## Calculated minimum direct gaps of crystals with the half-Heusler structure

For 18 crystals with the half-Heusler structure, the minimum direct gaps were calculated with HSEsol. The program used was VASP 6.6.1. The table below shows the results. All structures had first been relaxed with PBEsol. The properties were then calculated with another method. The column with the mean atomic mass was not calculated. It is obtained from the formula of each crystal.

```json
[
  {"crystal": "HfPtGe", "minimum direct gap (eV)": 2.122, "mean atomic mass (u)": 149},
  {"crystal": "ScPtSb", "minimum direct gap (eV)": 1.440, "mean atomic mass (u)": 121},
  {"crystal": "ScAuSn", "minimum direct gap (eV)": 1.804, "mean atomic mass (u)": 120},
  {"crystal": "ZrCoBi", "minimum direct gap (eV)": 2.430, "mean atomic mass (u)": 120},
  {"crystal": "ZrPtGe", "minimum direct gap (eV)": 2.464, "mean atomic mass (u)": 120},
  {"crystal": "TaCoSn", "minimum direct gap (eV)": 1.954, "mean atomic mass (u)": 120},
  {"crystal": "TiPtGe", "minimum direct gap (eV)": 2.586, "mean atomic mass (u)": 105},
  {"crystal": "ZrCoSb", "minimum direct gap (eV)": 2.553, "mean atomic mass (u)": 91},
  {"crystal": "NbCoSn", "minimum direct gap (eV)": 1.701, "mean atomic mass (u)": 90},
  {"crystal": "CsKSe", "minimum direct gap (eV)": 3.188, "mean atomic mass (u)": 84},
  {"crystal": "BaMgGe", "minimum direct gap (eV)": 1.120, "mean atomic mass (u)": 78},
  {"crystal": "ZrCoAs", "minimum direct gap (eV)": 2.726, "mean atomic mass (u)": 75},
  {"crystal": "LiCdAs", "minimum direct gap (eV)": 0.683, "mean atomic mass (u)": 65},
  {"crystal": "SrMgGe", "minimum direct gap (eV)": 1.394, "mean atomic mass (u)": 62},
  {"crystal": "ZrCoP", "minimum direct gap (eV)": 2.895, "mean atomic mass (u)": 60},
  {"crystal": "NbCoSi", "minimum direct gap (eV)": 1.894, "mean atomic mass (u)": 60},
  {"crystal": "LiCdP", "minimum direct gap (eV)": 1.439, "mean atomic mass (u)": 50},
  {"crystal": "CaMgGe", "minimum direct gap (eV)": 1.698, "mean atomic mass (u)": 46}
]
```

Of all crystals in the table, CsKSe has the largest minimum direct gap and LiCdAs the smallest. For these crystals, the mean atomic mass and the minimum direct gap are not related in any obvious way. Compare ScPtSb and ZrPtGe. Their mean atomic masses are close, 121 u against 120 u. Their minimum direct gaps are not: 1.440 eV against 2.464 eV.